## Results for crystals of space group P31m: volume per atom, shear modulus, Debye temperature and minimum optical phonon frequency

Below you find the volume per atom, shear modulus, Debye temperature and minimum optical phonon frequency for 10 crystals of space group P31m. The numbers are calculated values. We used PBEsol in VASP.

| crystal | volume per atom (Å³) | shear modulus (GPa) | elastic Debye temperature (K) | min. optical phonon at Γ (cm⁻¹) |
|---|---|---|---|---|
| Al5GaN6 | 10.61 | 117 | 840.69 | 202.2 |
| Si5PbC6 | 11.37 | 155 | 804.96 | 156.3 |
| Sc5AlN6 | 12.67 | 70 | 624.95 | 204.6 |
| AlGa3In2N6 | 12.47 | 86 | 536.26 | 116.6 |
| Sc3Al2InN6 | 12.94 | 57 | 525.46 | 145.4 |
| B6Sb5P | 16.65 | 96 | 520.54 | 97.0 |
| Y3Al2InN6 | 14.79 | 44 | 409.68 | 116.2 |
| Ga5InAs6 | 23.51 | 39 | 310.45 | 50.8 |
| Cd6TeS5 | 26.19 | 16 | 203.14 | 37.8 |
| CdHg5Te6 | 34.58 | 13 | 137.59 | 18.0 |

Compare the minimum optical phonon frequency with the Debye temperature. On the whole, a higher minimum optical phonon frequency comes with a higher Debye temperature. Compare Sc5AlN6 with Al5GaN6. The minimum optical phonon frequency is 204.6 cm⁻¹ for Sc5AlN6 and 202.2 cm⁻¹ for Al5GaN6. By the tendency, you would expect the opposite of what we find: the Debye temperature of Sc5AlN6 is lower, 624.95 K against 840.69 K. The highest minimum optical phonon frequency belongs to Sc5AlN6 (204.6 cm⁻¹). The lowest minimum optical phonon frequency belongs to CdHg5Te6 (18.0 cm⁻¹). The 5 crystals that contain aluminium have a mean minimum optical phonon frequency of 157.0 cm⁻¹. For the others the mean is 72.0 cm⁻¹.